Computed values of Poisson's ratio and elastic constant C13 for crystals that contain cadmium

In the following table I have gathered the Poisson's ratio and elastic constant C13 of 12 crystals that contain cadmium, which were obtained from PBEsol calculations carried out in SIESTA. The mean atomic mass in the table is not a result of the calculations, since it follows directly from the chemical formula.

\begin{tabular}{lrrrr}
\hline
crystal & structure & Poisson's ratio & C13 (GPa) & mean atomic mass (u) \\
\hline
HgCdTe2 & P3m1 & 0.3693 & 32 & 142.05 \\
Cd2TeSe & R3m & 0.3687 & 32 & 107.85 \\
Cd2TeS & P3m1 & 0.3790 & 36 & 96.12 \\
Cd2TeS & I-42d & 0.3795 & 51 & 96.12 \\
CdAs2 & I4\_122 & 0.3130 & 41 & 87.42 \\
Cd4SeS3 & P3m1 & 0.3971 & 50 & 78.10 \\
ZnCdSeS & P3m1 & 0.3655 & 42 & 72.21 \\
InCd2CuS4 & I-42m & 0.3546 & 60 & 66.43 \\
CaLi4CdSn2 & R-3m & 0.2650 & 14 & 52.21 \\
CdCoO2 & P4/mmm & 0.3848 & 136 & 50.84 \\
CdCN2 & R-3m & 0.4105 & 82 & 38.11 \\
CaLi4CdSi2 & R-3m & 0.3240 & 19 & 29.55 \\
\hline
\end{tabular}

The two ends of the range of Poisson's ratio are CdCN2, with the highest Poisson's ratio of 0.4105, and CaLi4CdSn2, with the lowest Poisson's ratio of 0.2650. In most cases, the crystals with a higher Poisson's ratio are also the ones whose elastic constant C13 is higher, so the two properties tend to rise together. Cd2TeS (P3m1) does not follow this trend, however: its Poisson's ratio is higher than that of InCd2CuS4 (0.3790 against 0.3546), yet its elastic constant C13, 36 GPa, is lower than the 60 GPa of InCd2CuS4. Another case that goes against the trend involves HgCdTe2 and CdAs2, where the Poisson's ratio of HgCdTe2 (0.3693) is higher than that of CdAs2 (0.3130), while the elastic constant C13 of HgCdTe2, at 32 GPa, is lower than that of CdAs2, at 41 GPa. Cd2TeS (I-42d) and CdCoO2 have nearly the same Poisson's ratio (0.3795 and 0.3848), but their elastic constant C13 differs clearly, being 51 GPa for Cd2TeS (I-42d) and 136 GPa for CdCoO2.